**Computed band gaps for crystals of space group I4/mmm that contain oxygen**

The band gaps reported here for 10 crystals of space group I4/mmm that contain oxygen are calculated values. They were obtained with the unnamed plane-wave code, using HSE06. The crystal structures were relaxed beforehand with PBE. Unlike the other columns, the mean atomic mass is not obtained from the calculations but from the formula of each crystal.

```json
[
  {"crystal": "CaO2", "mean atomic mass (u)": 24.0, "band gap (eV)": 4.979},
  {"crystal": "SrO2", "mean atomic mass (u)": 39.9, "band gap (eV)": 4.763},
  {"crystal": "Ba3Zr2O7", "mean atomic mass (u)": 58.9, "band gap (eV)": 4.628},
  {"crystal": "BaO2", "mean atomic mass (u)": 56.4, "band gap (eV)": 3.857},
  {"crystal": "Rb2NiO2", "mean atomic mass (u)": 52.3, "band gap (eV)": 3.850},
  {"crystal": "LiCuO", "mean atomic mass (u)": 28.8, "band gap (eV)": 2.397},
  {"crystal": "LiAuO", "mean atomic mass (u)": 73.3, "band gap (eV)": 1.901},
  {"crystal": "Ca4Bi2O", "mean atomic mass (u)": 84.9, "band gap (eV)": 1.508},
  {"crystal": "Nd2PdO4", "mean atomic mass (u)": 65.6, "band gap (eV)": 0.000},
  {"crystal": "Nd2CuO4", "mean atomic mass (u)": 59.4, "band gap (eV)": 0.000}
]
```

In general, a higher mean atomic mass is accompanied by a smaller band gap. One deviation from the trend is found when Ba3Zr2O7 is compared with LiCuO: with a higher mean atomic mass (58.9 u against 28.8 u), Ba3Zr2O7 nevertheless has a band gap that is larger (4.628 eV against 2.397 eV). LiAuO and Nd2CuO4 constitute a further exception. The mean atomic mass of LiAuO (73.3 u) is higher than that of Nd2CuO4 (59.4 u), but its band gap (1.901 eV) is larger than that of Nd2CuO4 (0.000 eV).